We report the mean nearest-neighbour distance and formation energy of 10 crystals that contain silicon. The values were obtained from revPBE calculations in GPAW 26.7.0. The column for mean atomic mass is derived from the formula, not from the calculations.

| crystal | mean atomic mass (u) | mean nearest-neighbour distance (Å) | formation energy (eV/atom) |
|---|---|---|---|
| CoPt2Si6 (I4/mmm) | 68.62 | 2.43 | −0.41 |
| MgNi3Si (Pm-3m) | 45.69 | 2.31 | 0.05 |
| CoSi (P2_13) | 43.51 | 2.33 | −0.55 |
| TiNiSi (half-Heusler) | 44.88 | 2.43 | −0.75 |
| Mg4SiGe (P4/mmm) | 32.99 | 2.78 | −0.21 |
| Nb6AlSiC4 (P-6m2) | 55.05 | 2.30 | −0.62 |
| NiPtSi (half-Heusler) | 93.95 | 2.44 | −0.17 |
| Zn2SiGeP4 (I-4) | 44.42 | 2.33 | −0.28 |
| TaSi2Ge2C (P3m1) | 65.73 | 2.21 | 0.28 |
| Co2PtSi6 (I4/mmm) | 53.50 | 2.35 | −0.42 |

The mean nearest-neighbour distance is largest for Mg4SiGe and smallest for TaSi2Ge2C. No consistent trend connects the mean nearest-neighbour distance with the formation energy in this table. Despite a similar mean nearest-neighbour distance, 2.43 Å for TiNiSi and 2.44 Å for NiPtSi, the two crystals differ clearly in formation energy: −0.75 eV/atom against −0.17 eV/atom.

Calculations of this kind do not show whether all of these crystals can be made. Some of them exist only on paper.